The table lists the mean nearest-neighbour distance and density of 15 crystals of space group Cmc2_1, as calculated with MACE-MPA-0 in MACE. The mean atomic mass is not a calculated result but follows from the formula.

| crystal | mean nearest-neighbour distance (Å) | density (g/cm³) | mean atomic mass (u) |
|---|---|---|---|
| PdBi | 2.9044 | 12.0 | 157.70 |
| MgHg2O3 | 2.0817 | 8.1 | 78.91 |
| BaCa2As2 | 3.0250 | 3.9 | 73.47 |
| Zn3Se2S | 2.4087 | 4.7 | 64.36 |
| MgCd3O4 | 2.1034 | 5.7 | 53.19 |
| ScTaO4 | 1.9688 | 6.2 | 48.32 |
| BaNiF4 | 2.1252 | 4.8 | 45.34 |
| Li2PbO3 | 1.9987 | 5.7 | 44.85 |
| Si3GeC2 | 2.0075 | 3.7 | 30.15 |
| Li2SnO3 | 1.9617 | 4.0 | 30.10 |
| AlB2P3 | 2.0388 | 2.8 | 23.59 |
| Li2GeO3 | 1.8288 | 3.3 | 22.42 |
| Al4CO4 | 1.8115 | 2.7 | 20.44 |
| LiSi2N3 | 1.7823 | 3.0 | 17.52 |
| Li2SiO3 | 1.7408 | 2.4 | 14.99 |

A tendency is seen for the mean atomic mass to be higher in crystals whose mean nearest-neighbour distance is larger. An exception is AlB2P3: its mean nearest-neighbour distance is larger than that of ScTaO4 (2.0388 Å against 1.9688 Å), yet its mean atomic mass is lower (23.59 u against 48.32 u).

Among the crystals listed, the mean nearest-neighbour distance is largest for BaCa2As2 at 3.0250 Å and smallest for Li2SiO3 at 1.7408 Å. The mean nearest-neighbour distance rises steadily in the series Li2SiO3 1.7408 Å, Li2GeO3 1.8288 Å, Li2SnO3 1.9617 Å, Li2PbO3 1.9987 Å, in which a single element is replaced by the next one down its group.